**On the minimum optical phonon frequency, Fermi velocity and density of crystals that contain ruthenium**

Here we turn to 8 crystals that contain ruthenium. Their minimum optical phonon frequency, Fermi velocity and density, as listed in the table, come from calculations with PBEsol performed in VASP 6.6.1.

```
crystal   structure  min. optical phonon at Γ (cm⁻¹)  mean Fermi velocity (×10⁵ m/s)  density (g/cm³)
CuRu3        P4/mmm                           144.93                             4.0            11.74
Cu2AgRu       I-4m2                           139.88                             1.7            10.46
CuRu        WC type                           126.01                             3.7            10.81
RuW         WC type                           121.84                             5.1            16.25
Be2PtRu      P4/mmm                           117.63                             4.9            12.08
TaZn2Ru     Heusler                           114.06                             5.2            12.16
LiRuPb2     Heusler                            99.62                             5.1            11.55
IrRuSiGe       P4mm                            52.23                             5.0            12.20
```

Within this set, TaZn2Ru shows the highest Fermi velocity and Cu2AgRu the lowest. A higher Fermi velocity generally goes along with a higher density in this table. A comparison of LiRuPb2 with Be2PtRu runs the other way. With 5.1 ×10⁵ m/s against 4.9 ×10⁵ m/s, the Fermi velocity of LiRuPb2 is higher, while its density, 11.55 g/cm³ against 12.08 g/cm³, is lower. The crystals RuW and TaZn2Ru have nearly the same Fermi velocity (5.1 ×10⁵ m/s and 5.2 ×10⁵ m/s), yet they differ clearly in density, with 16.25 g/cm³ and 12.16 g/cm³. Averaged over the 3 crystals that contain copper, the Fermi velocity is 3.1 ×10⁵ m/s, whereas the others average 5.1 ×10⁵ m/s.